Values of minimum direct gap and lattice parameter a calculated for crystals of space group R3m that contain tellurium

The table lists the minimum direct gap and lattice parameter a of 10 crystals of space group R3m that contain tellurium, calculated with WC in SIESTA.

```
crystal     minimum direct gap (eV)   a (Å)
Mg2TeSe                        1.74  4.4034
MgZnTe2                        1.62  4.4064
MgCdTe2                        1.36  4.5955
CdSnTeSe                       0.90  4.2781
ZnCdTeSe                       0.72  4.3295
MgSnTeSe                       0.70  4.2259
Zn2TeSe                        0.54  4.1818
ZnCd4Te4Se                     0.47  4.4521
GeSnTeSe                       0.32  4.2273
HgZnTe2                        0.27  4.4322
```

The minimum direct gap and the lattice parameter a show no clear relation in this table. Crystals that contain selenium, 7 in number, average 4.2997 Å in lattice parameter a, while the remainder average 4.4780 Å.